# Summary of work function and density of states near the Fermi level for films with (100) faces

All values in the table are calculated. They cover the work function and density of states near the Fermi level of 15 films with (100) faces and come from PBEsol runs in SIESTA. Before the calculations, the structures were relaxed using PBE.

| crystal | crystal structure | film | work function (eV) | DOS within 0.2 eV of the Fermi level (states/eV per atom) |
|---|---|---|---|---|
| HfNi2Si2(100) | I4/mmm | 3.8 Å | 4.34 | 0.57 |
| Pt2SiGe(100) | Pmma | 9.9 Å | 4.82 | 0.18 |
| FeNi3(100) | I4/mmm | 3.5 Å | 4.55 | 1.25 |
| TiAu3(100) | I4/mmm | 4.3 Å | 5.03 | 0.93 |
| WMoSi4(100) | C2/m | 4.1 Å | 4.66 | 0.77 |
| PdSe2(100) | Pbca | 9.5 Å | 5.01 | 0.43 |
| NbW2(100) | Fmmm | 8.0 Å | 3.67 | 1.02 |
| ZrSi(100) | Pnma | 3.5 Å | 2.64 | 0.80 |
| Ni4ReMo(100) | C2/m | 3.8 Å | 4.65 | 2.17 |
| ZrNiGe2(100) | Pmn2_1 | 7.9 Å | 3.99 | 0.54 |
| PtMo(100) | Pmma | 6.8 Å | 4.99 | 1.20 |
| Sr2CuO3(100) | Immm | 7.1 Å | 1.10 | 0.15 |
| TaNi3(100) | Pmmn | 6.4 Å | 4.68 | 0.46 |
| NbMo5(100) | P2/m | 8.3 Å | 3.58 | 0.85 |
| SrCa5(100) | C2/m | 13.0 Å | 1.56 | 1.12 |

The work function ranges from 1.10 eV for Sr2CuO3(100) to 5.03 eV for TiAu3(100). Across these crystals, the work function shows no clear trend with the density of states near the Fermi level.